# Calculated band gap, shortest interatomic distance and density for crystals that contain gallium

The following table gives the band gap, shortest interatomic distance and density for 9 crystals that contain gallium. The values are results of PBEsol calculations run in the unnamed plane-wave code. Mean atomic masses are also listed. They follow from the formula of each crystal rather than from the calculations.

| crystal | structure | band gap (eV) | shortest distance (Å) | density (g/cm³) | mean atomic mass (u) |
|---|---|---|---|---|---|
| GaSb | rock salt | 0.00 | 2.85 | 6.9 | 95.7 |
| GaSb | zinc blende | 0.00 | 2.65 | 5.6 | 95.7 |
| GaIr | CsCl type | 0.00 | 2.62 | 15.8 | 131.0 |
| GaNi3 | Cu3Au type | 0.00 | 2.50 | 9.3 | 61.5 |
| GaAs | Pm-3n | 0.28 | 2.47 | 4.2 | 72.3 |
| GaAs | P4_2/mnm | 0.49 | 2.44 | 5.0 | 72.3 |
| V3Ga | Pm-3n | 0.00 | 2.36 | 7.0 | 55.6 |
| LaGaO3 | R-3c | 3.70 | 1.97 | 7.3 | 51.3 |
| Mn3GaC | Pm-3m | 0.00 | 1.88 | 7.7 | 49.3 |

The largest shortest interatomic distance in the table belongs to GaSb (rock salt) (2.85 Å), whereas the smallest shortest interatomic distance is found for Mn3GaC (1.88 Å). Crystals with a larger shortest interatomic distance tend to have a higher mean atomic mass as well, although the relation is not strict. The trend does not hold for all pairs. The shortest interatomic distance of GaSb (rock salt) is larger than that of GaIr (2.85 Å against 2.62 Å), but its mean atomic mass is lower (95.7 u against 131.0 u).